**A table of maximum shift of a host atom, outward shift of the neighbours and defect formation energy for point defects in crystals that contain indium**

Below are 8 point defects in crystals that contain indium with their maximum shift of a host atom, outward shift of the neighbours and defect formation energy, each calculated with r2SCAN using VASP 6.6.1.

```
crystal,crystal structure,defect,max. shift of a host atom (Å),mean outward shift of neighbours (Å),defect formation energy (eV)
Al3In3Sb4As2,P3m1,"As-on-Sb antisite (site 2 of 4), cell of 48 atoms",0.144,-0.1,-0.4
Ga2In3Sb2As3,R3m,"In-on-Sb antisite (next to 4 In), cell of 30 atoms",0.139,0.0,1.2
In2SbP,P3m1,"In vacancy (next to 1 P and 3 Sb), cell of 35 atoms",0.549,-0.5,2.3
AgInTe2,R-3m,"Te-on-Ag antisite, cell of 28 atoms",0.111,0.1,0.5
In5Sn,R32,"In vacancy (next to 9 In and 3 Sn), cell of 23 atoms",0.172,-0.1,0.3
Sc2AlInN4,P2/m,"In vacancy, cell of 31 atoms",0.123,0.1,5.1
Li3In,I4/mmm,"In vacancy, cell of 31 atoms",0.097,0.0,0.3
In5As2P3,Imm2,"P vacancy (site 1 of 2), cell of 29 atoms",0.420,-0.2,2.9
```

The outward shift of the neighbours and the maximum shift of a host atom tend to move in opposite directions, so a larger outward shift of the neighbours usually comes with a smaller maximum shift of a host atom. One exception is the In vacancy in Sc2AlInN4, with an outward shift of the neighbours of 0.1 Å and a maximum shift of a host atom of 0.123 Å, compared with the In vacancy in Li3In, with an outward shift of the neighbours of 0.0 Å and a maximum shift of a host atom of 0.097 Å. Its outward shift of the neighbours is larger, but its maximum shift of a host atom is larger. In this table, the In vacancy in In2SbP has the largest maximum shift of a host atom, at 0.549 Å, and the In vacancy in Li3In the smallest, at 0.097 Å. These are neutral defects, and the energies assume that atoms are exchanged with the pure elements.